**Crystals of space group I4/mmm that contain phosphorus: computed volume per atom and density**

For 7 crystals of space group I4/mmm that contain phosphorus we compute the volume per atom and density with PET-OMAD-S in UPET 0.3.1. The table gives the values. We take the mean atomic mass directly from the formula, not from the calculations.

```
crystal,volume per atom (Å³),mean atomic mass (u),density (g/cm³)
ScCu2PS2,17.7,44.52,4.17
Al3Sb2P,20.8,59.24,4.74
CaRu2P2,15.6,60.83,6.47
Sr4P2O,25.6,61.20,3.97
SrRu2P2,17.7,70.34,6.60
BaRu2P2,19.3,80.28,6.92
BaPd2P2,18.4,82.42,7.45
```

The density is highest for BaPd2P2, at 7.45 g/cm³, and lowest for Sr4P2O, at 3.97 g/cm³. The table shows a tendency for the density to increase with the mean atomic mass. A comparison of Sr4P2O and Al3Sb2P runs against this tendency. Sr4P2O has the higher mean atomic mass of the two (61.20 u against 59.24 u), while its density (3.97 g/cm³) is lower than that of Al3Sb2P (4.74 g/cm³). We find Sr4P2O less dense than Al3Sb2P despite its heavier atoms. This follows from the volume per atom: 25.6 Å³ for Sr4P2O and 20.8 Å³ for Al3Sb2P. Because density divides the mean atomic mass by this volume, the extra room decides the outcome.